Table of density and volume per atom for crystals that contain molybdenum

The density and volume per atom of 10 crystals that contain molybdenum were calculated with PET-OMAD-S. The program was UPET. The results are in the table. The mean atomic mass is not a calculated result. It follows from the formula.

| crystal | structure | density (g/cm³) | volume per atom (Å³) | mean atomic mass (u) |
|---|---|---|---|---|
| HfMoS4 | Cmmm | 5.6 | 19.9 | 67 |
| MoS3 | Imma | 4.3 | 18.5 | 48 |
| SrHfMo2P6 | Pma2 | 6.2 | 17.2 | 64 |
| LiMoSe2 | R-3m | 6.4 | 17.0 | 65 |
| TaMo3 | Fm-3m | 12.3 | 15.8 | 117 |
| TiMo3Ge8 | Pm | 8.1 | 15.6 | 76 |
| BaSr2TiMoO8 | R3m | 4.8 | 15.4 | 45 |
| PtMo3 | Pm-3n | 13.2 | 15.2 | 121 |
| AlPtMo6 | Pm-3 | 11.0 | 15.1 | 100 |
| W2MoTeO12 | Pmmm | 5.8 | 14.0 | 49 |

Of all the crystals, PtMo3 has the highest density. It is 13.2 g/cm³. At the other end stands MoS3, with 4.3 g/cm³. There is a trend. A higher density tends to go with a higher mean atomic mass. Compare SrHfMo2P6 and HfMoS4. The density is higher for SrHfMo2P6, 6.2 g/cm³ against 5.6 g/cm³. Still, the mean atomic mass of SrHfMo2P6 is lower, 64 u against 67 u. HfMoS4 has heavier atoms than SrHfMo2P6, yet it is less dense. The reason is the volume per atom, which is 19.9 Å³ for HfMoS4 and 17.2 Å³ for SrHfMo2P6. Since density is mean atomic mass divided by this volume, the extra room decides the result.